This table records the density, formation energy and lattice parameter a obtained for 6 crystals of space group I-4m2 that contain molybdenum. All values were calculated with PBE in Quantum ESPRESSO 7.5.

| crystal | density (g/cm³) | formation energy (eV/atom) | a (Å) |
|---|---|---|---|
| CsFeMoP2 | 4.968 | -0.413 | 3.9298 |
| ZrNiMoSi2 | 6.504 | -0.486 | 3.8142 |
| TiMoC | 6.631 | -0.442 | 4.2656 |
| TiMoN | 7.246 | -0.821 | 4.2426 |
| MnMoN | 8.221 | -0.242 | 4.1597 |
| ZrMnOsMo | 11.442 | -0.040 | 4.4712 |

Crystals with a higher density mostly had a larger lattice parameter a as well. Against this tendency, the lattice parameter a of MnMoN (4.1597 Å) was smaller than that of TiMoC (4.2656 Å), even though its density was higher (8.221 g/cm³ against 6.631 g/cm³). ZrMnOsMo had the largest lattice parameter a in the table (4.4712 Å), and ZrNiMoSi2 had the smallest lattice parameter a (3.8142 Å).